Below are substitution energy, maximum gap near the Fermi level and maximum atomic spin moment of 11 zinc-doped crystals. All values were calculated with r2SCAN+rVV10 in the unnamed plane-wave code.

```
crystal,crystal structure,defect,substitution energy (eV),max. gap near the Fermi level (eV),max. spin moment of an atom (μB)
GeO2,P3_121,"Zn-doped, cell of 27 atoms",5.61,3.2,0.479
SnS2,P6_3mc,"Zn-doped, cell of 24 atoms",2.23,0.8,0.251
MoS2,P6_3/mmc,"Zn-doped, cell of 54 atoms",5.35,0.3,0.223
SiN2,Pa-3,"Zn-doped, cell of 48 atoms",5.63,4.6,0.215
YGa2N3,P3m1,"Zn-doped, cell of 24 atoms",2.40,1.4,0.194
BN,P6_3/mmc,"Zn-doped, cell of 48 atoms",6.75,3.5,0.158
MgGa2O4,Imma,"Zn-doped, cell of 56 atoms",3.49,3.3,0.153
ScAlGaInO6,R3,"Zn-doped, cell of 40 atoms",6.22,3.5,0.130
AlGa3O6,R3,"Zn-doped, cell of 40 atoms",3.25,4.0,0.126
AlAgO2,Pna2_1,"Zn-doped, cell of 32 atoms",6.02,1.0,0.115
In2Si2O7,Fd-3m,"Zn-doped, cell of 44 atoms",1.95,2.7,0.099
```

The maximum atomic spin moment is largest for Zn-doped GeO2, at 0.479 μB, and smallest for Zn-doped In2Si2O7, at 0.099 μB. No clear trend links the maximum gap near the Fermi level to the maximum atomic spin moment in these crystals. Averaged over the 3 crystals that contain aluminium, the maximum atomic spin moment is 0.124 μB. The remaining crystals average 0.222 μB. All defects are neutral, and their energies are for atoms exchanged with the pure elements.